**Summary of density, formation energy and band gap for crystals that contain sulfur**

The table lists the density, formation energy and band gap of 15 crystals that contain sulfur, calculated with PBEsol in VASP.

| crystal | structure | density (g/cm³) | formation energy (eV/atom) | band gap (eV) |
|---|---|---|---|---|
| Ag3H2S | Immm | 7.3 | 0.18 | 0.000 |
| Ti3CrCu2S8 | R-3m | 4.0 | −1.09 | 0.000 |
| Zn4Pb4Te5S3 | P3m1 | 6.1 | −0.30 | 0.000 |
| CuS2 | Pa-3 | 4.6 | −0.19 | 0.000 |
| LaTi2S4I | P4/mmm | 4.0 | −1.44 | 0.000 |
| LiCuAgS2 | I-4m2 | 5.2 | −0.27 | 0.000 |
| Sn2PbS3 | P-3m1 | 6.1 | −0.49 | 0.000 |
| InBSF4 | F-43m | 4.5 | −1.86 | 0.000 |
| In4Cu4SeS7 | Imm2 | 5.0 | −0.49 | 0.000 |
| MnAg2SnS4 | I-42m | 4.8 | −0.31 | 0.000 |
| Fe2TeS3 | Pm | 6.2 | −0.49 | 0.208 |
| Ag8SO3 | P-42m | 6.9 | −0.06 | 0.245 |
| CdS | P4_2/mnm | 4.6 | −0.58 | 1.178 |
| Ba2SnS3 | P-3m1 | 4.6 | −1.54 | 1.403 |
| Li3NbTeS3 | R3m | 2.5 | −1.00 | 2.221 |

At the ends of the range of the density stand Ag3H2S (7.3 g/cm³) and Li3NbTeS3 (2.5 g/cm³). A higher density mostly goes with a higher formation energy. An exception is seen for Sn2PbS3 and CuS2: Sn2PbS3 has the higher density of the two (6.1 g/cm³ against 4.6 g/cm³), yet its formation energy is lower (−0.49 eV/atom against −0.19 eV/atom). A further exception is found for InBSF4 and Li3NbTeS3: InBSF4 has the higher density (4.5 g/cm³ against 2.5 g/cm³), yet its formation energy is lower (−1.86 eV/atom against −1.00 eV/atom). Averaged over the 4 crystals that contain silver, the density is 6.0 g/cm³. For the remaining crystals the average is 4.7 g/cm³.